For 8 point defects in crystals that contain lithium, the defect formation energy and maximum shift of a host atom were calculated with SevenNet-0, using SevenNet 0.13.0, and the results are collected in the table.

```
crystal	crystal structure	defect	defect formation energy (eV)	max. shift of a host atom (Å)
KLiTa2O6	C2	Ta vacancy (site 1 of 2), cell of 29 atoms	15.392	1.3
Li3Sb	Fm-3m	Li vacancy (next to 4 Li and 4 Sb), cell of 31 atoms	0.681	0.7
Li3BrCl2	P3m1	F interstitial, cell of 37 atoms	-2.264	0.5
LiTi2BiO6	Pmm2	O vacancy (next to 2 Ti), cell of 29 atoms	5.109	0.5
Li2Si2O5	Ccc2	O vacancy (3-fold site), cell of 35 atoms	5.863	0.4
NaLiAsPN4	I-4	P-on-Li antisite, cell of 32 atoms	3.697	0.4
LiAlO2	R-3m	O vacancy, −0.75% biaxial strain in the (0001) plane, cell of 27 atoms	7.972	0.1
RbLiSe	P4/nmm	H interstitial, cell of 25 atoms	1.745	0.1
```

For this set of crystals, knowing the maximum shift of a host atom says little about the defect formation energy. All defects considered here are neutral. Their energies refer to atoms exchanged with the pure elements.